Band gap, density and lattice parameter c of crystals of space group P4/mmm that contain hydrogen

Below are the calculated band gap, density and lattice parameter c of 7 crystals of space group P4/mmm that contain hydrogen. The calculations used PBE+D3(BJ) as implemented in GPAW.

| crystal | band gap (eV) | density (g/cm³) | c (Å) |
|---|---|---|---|
| K2CdH2Br2 | 0.40 | 3.38 | 9.4454 |
| Na5PH2 | 0.49 | 1.50 | 7.8310 |
| Na2CaH2Cl2 | 2.65 | 1.69 | 9.1407 |
| K2SrH2Br2 | 2.96 | 2.49 | 10.0420 |
| K2CaH2I2 | 3.48 | 2.81 | 10.2887 |
| K2CaH2Br2 | 3.53 | 2.39 | 9.6139 |
| Rb2CaH2Cl2 | 3.69 | 2.45 | 9.2957 |

In density, the table spans from Na5PH2, at 1.50 g/cm³, up to K2CdH2Br2, at 3.38 g/cm³. As a rule, though not without exceptions, the lattice parameter c is larger for crystals whose density is higher. The tendency does not hold for K2CdH2Br2 and K2SrH2Br2. Although the density of K2CdH2Br2 is higher (3.38 g/cm³ compared with 2.49 g/cm³), its lattice parameter c of 9.4454 Å is smaller than the 10.0420 Å of K2SrH2Br2. The mean density is 2.77 g/cm³ for the 4 crystals that contain potassium and 1.88 g/cm³ for all other entries.